### Crystals of space group Imm2: effective hole mass and band gap

The table lists the effective hole mass and band gap of 8 crystals of space group Imm2, calculated with PBEsol in FLEUR MaX-R8.1. The mean atomic mass column is obtained from the formula, not from the calculations.

```
crystal     hole mass (mₑ)  mean atomic mass (u)  band gap (eV)
NaLi5S3               0.78                  17.1           3.31
Al2GaSbAs2            0.16                  65.9           0.99
AlGa2Sb3              0.07                  88.6           0.44
AlGa2P2N              0.21                  40.4           0.36
Al2GaAsP2             0.26                  43.4           1.33
ScAlInN3              0.49                  38.1           1.88
YScGaN3               0.44                  40.9           0.87
Zn2BeS3               0.45                  39.3           2.88
```

The effective hole mass ranges from 0.07 mₑ for AlGa2Sb3 to 0.78 mₑ for NaLi5S3. Where the mean atomic mass is higher, the effective hole mass is mostly smaller. The tendency does not hold for Al2GaAsP2 and AlGa2P2N. Although Al2GaAsP2 has the higher mean atomic mass of the two (43.4 u, 40.4 u), its effective hole mass of 0.26 mₑ is larger than the 0.21 mₑ of AlGa2P2N. For the 5 crystals that contain gallium, the mean effective hole mass is 0.23 mₑ. The remaining crystals give 0.57 mₑ.

With PBEsol, calculated band gaps tend to come out smaller than those measured.